### Calculated band gap and effective electron mass of crystals of three elements

The 11 crystals of three elements in the table were treated with GLLB-SC in GPAW, and their band gap and effective electron mass are given as calculated. Structural relaxation preceded these calculations and used r2SCAN. The mean atomic mass requires no calculation, since the formula alone fixes it.

```
crystal	structure	mean atomic mass (u)	band gap (eV)	electron mass (mₑ)
BiSeI	Pnma	138.3	2.83	0.357
SrGa2Te4	Cccm	105.4	1.11	0.254
Zn2CdTe3	C222_1	104.3	1.66	0.091
Ba2CdN2	I4/mmm	83.0	1.63	0.677
TiSnS4	P222_1	49.1	2.83	0.928
Zr2CN4	P-3m1	35.8	3.76	0.744
Al2InN3	Cmc2_1	35.1	3.82	0.286
SrSi6N8	Imm2	24.5	5.63	1.566
KClO3	Pnma	24.5	8.73	3.226
BPO4	I-4	17.6	11.92	0.609
NaNO2	Imm2	17.2	4.48	4.226
```

Among these crystals, the band gap is largest for BPO4 (11.92 eV) and smallest for SrGa2Te4 (1.11 eV). The mean atomic mass broadly decreases as the band gap increases across the table. The trend does not hold for BiSeI relative to Ba2CdN2. The band gap is larger for BiSeI (2.83 eV) than for Ba2CdN2 (1.63 eV), while the mean atomic mass is higher for BiSeI (138.3 u) than for Ba2CdN2 (83.0 u). Crystals that contain oxygen, 3 in number, average 8.38 eV in band gap, while the remainder average 2.91 eV.